Results for crystals of space group R-3m, Fermi velocity and density of states near the Fermi level

This table covers 10 crystals of space group R-3m. For each, the Fermi velocity and density of states near the Fermi level were computed with PBE. Elk was used. Before these calculations, the structures had been relaxed with PBEsol.

```
crystal  mean Fermi velocity (×10⁵ m/s)  DOS within 0.2 eV of the Fermi level (states/eV per atom)
TiGe                                3.7                                                      0.882
TlBi                                9.6                                                      0.597
AlIn                               13.5                                                      0.445
ZnCu                               11.5                                                      0.273
TiCu                                3.4                                                      1.102
ZrMoSi2                             3.5                                                      0.632
BiTe                               11.2                                                      0.644
ZrHfN2                              8.6                                                      0.311
FeNi                                3.5                                                      0.884
TiZn                                3.7                                                      0.714
```

When the crystals are compared, a higher Fermi velocity is usually matched by a lower density of states near the Fermi level. TiGe is an exception. Its Fermi velocity is higher than that of ZrMoSi2 (3.7 ×10⁵ m/s against 3.5 ×10⁵ m/s). Yet its density of states near the Fermi level, 0.882 states/eV per atom, is higher than that of ZrMoSi2, 0.632 states/eV per atom. The tendency is likewise broken by BiTe and ZrHfN2. For BiTe, a Fermi velocity of 11.2 ×10⁵ m/s is obtained. For ZrHfN2, 8.6 ×10⁵ m/s is obtained. So BiTe has the higher Fermi velocity. Its density of states near the Fermi level of 0.644 states/eV per atom is still higher than that of ZrHfN2 (0.311 states/eV per atom). Of all entries, the Fermi velocity of AlIn is highest (13.5 ×10⁵ m/s). That of TiCu is lowest (3.4 ×10⁵ m/s). The crystals that contain titanium number 3. A mean Fermi velocity of 3.6 ×10⁵ m/s is found for them, against 8.8 ×10⁵ m/s for the rest.